## Calculated distance to the site's neighbours, maximum atomic spin moment and density of states near the Fermi level for point defects in crystals that contain nickel

The table below lists the distance to the site's neighbours, maximum atomic spin moment and density of states near the Fermi level of 14 point defects in crystals that contain nickel, all calculated with PBEsol in the unnamed code.

```
crystal,crystal structure,defect,mean distance to neighbours (Å),max. spin moment of an atom (μB),DOS within 0.4 eV of the Fermi level (states/eV per atom)
AlNi3,Cu3Au type,25% Ge,2.489,0.20,0.923
Fe2Ni,Immm,"Zn-doped, cell of 27 atoms",2.525,2.57,1.009
Fe2CoNi2,I4/mmm,"Ag-doped, cell of 25 atoms",2.563,2.52,1.115
MnFe2Ni6Pt3,Pmm2,8.33% Li,2.595,3.35,0.832
MnZnNi6,P4/mmm,"In-doped, cell of 32 atoms",2.562,3.04,1.175
MnNiP,P-62m,"S-doped, cell of 27 atoms",2.379,2.14,0.676
Fe2Ni3Pt3,Pmm2,8.33% Pd,2.637,3.05,0.912
Ni,hcp,6.25% Cu,2.465,0.66,1.586
Ni3Pt,Cu3Au type,"Mn-doped, cell of 32 atoms",2.555,3.11,1.510
In2Ni6BiSb,Pmm2,8.33% Mn,2.618,2.48,0.652
Sr2Ni2SiGe,Pmm2,25% Fe,2.324,1.78,0.818
FeNi,Fmmm,12.5% Cu,2.485,2.58,0.934
NiAg2O2,R-3m,25% N,1.891,0.35,0.339
MnNi9Pt2,Cmmm,"Ag-doped, cell of 24 atoms",2.568,3.10,1.329
```

The distance to the site's neighbours spans from 1.891 Å for NiAg2O2 with 25% N up to 2.637 Å for Fe2Ni3Pt3 with 8.33% Pd. If we compare the distance to the site's neighbours with the maximum atomic spin moment, we find that the two rise together for the most part. One exception is In2Ni6BiSb with 8.33% Mn compared with Mn-doped Ni3Pt. Although the distance to the site's neighbours of In2Ni6BiSb with 8.33% Mn is larger, at 2.618 Å against 2.555 Å, its maximum atomic spin moment of 2.48 μB is smaller than the 3.11 μB of Mn-doped Ni3Pt. A close match in distance to the site's neighbours does not guarantee one in maximum atomic spin moment. Ni with 6.25% Cu and FeNi with 12.5% Cu, at 2.465 Å and 2.485 Å, have maximum atomic spin moments of 0.66 μB and 2.58 μB.